## Point defects in crystals that contain hydrogen: gap between filled and empty levels and maximum atomic spin moment

For 9 point defects in crystals that contain hydrogen, we calculated the gap between filled and empty levels and maximum atomic spin moment with PBE, running SIESTA 5.4.2. Here is what came out. Before these calculations, we relaxed all structures with PBEsol.

```
crystal      crystal structure                                               defect  gap between filled and empty levels (eV)  max. spin moment of an atom (μB)
K3ZnH5                  I4/mcm                         Zn vacancy, cell of 35 atoms                                      0.55                               0.2
CsRb3H4                  Pm-3m  H vacancy (next to 2 Cs and 4 Rb), cell of 31 atoms                                      0.00                               0.1
SrLiTiH6                 F-43m                         Li vacancy, cell of 35 atoms                                      0.00                               0.6
LiHS                      Ama2                         Li vacancy, cell of 47 atoms                                      0.73                               0.4
CrH12IN4Cl2               C2/m                           Se-doped, cell of 40 atoms                                      0.19                               2.8
MnHO2                   P2_1/c                                             12.5% Zn                                      0.00                               3.7
NaHO                    P2_1/m                            N-doped, cell of 24 atoms                                      0.53                               0.8
NaAlH2CO5                 Imma                            P-doped, cell of 40 atoms                                      0.63                               0.7
K4NiPtH4                P4/mmm            K vacancy (5-fold site), cell of 29 atoms                                      0.00                               0.4
```

Across these crystals, the gap between filled and empty levels does not follow the maximum atomic spin moment in any obvious direction.